Below you'll find the Young's modulus and volume per atom of 19 crystals that contain phosphorus. Everything was calculated in UPET 0.3.1 at the PET-OMat-S level.

\begin{tabular}{lrr}
\hline
crystal & Young's modulus (GPa) & volume per atom (Å³) \\
\hline
CaGeP2 (P3m1) & 18 & 26.69 \\
K2LiP (Cmcm) & 27 & 29.04 \\
Pt2Bi3P (P2\_1) & 70 & 23.80 \\
Ga3BiSbP (Imm2) & 70 & 27.84 \\
Ga2In2As3P (Pmm2) & 79 & 25.86 \\
GaIn5As2P4 (P1) & 79 & 26.43 \\
Ga3Sb2P (Imm2) & 82 & 26.66 \\
Ga4SbAs2P (Pc) & 93 & 24.44 \\
Ga6Sb2AsP3 (P1) & 96 & 24.12 \\
AlGa3SbAsP2 (Pmm2) & 97 & 23.63 \\
Al3Ga3As4P2 (Cm) & 104 & 22.68 \\
Al3As2P (Imm2) & 105 & 22.60 \\
Ca4P2O (I4/mmm) & 107 & 21.95 \\
Al5GaAs3P3 (P3m1) & 108 & 22.18 \\
ZnSiAsP (Cc) & 120 & 20.70 \\
Al4GaInB2P8 (Pm) & 131 & 18.87 \\
Al2B2P3N (P3m1) & 199 & 13.59 \\
Al4B4P3N5 (Pm) & 244 & 10.08 \\
Hf5PCN3 (Cm) & 311 & 13.12 \\
\hline
\end{tabular}

Crystals with a higher Young's modulus mostly have a smaller volume per atom. It doesn't hold for Ga3Sb2P compared with Pt2Bi3P. Its Young's modulus is higher (82 GPa against 70 GPa), yet its volume per atom, at 26.66 Å³, is larger than that of Pt2Bi3P, at 23.80 Å³.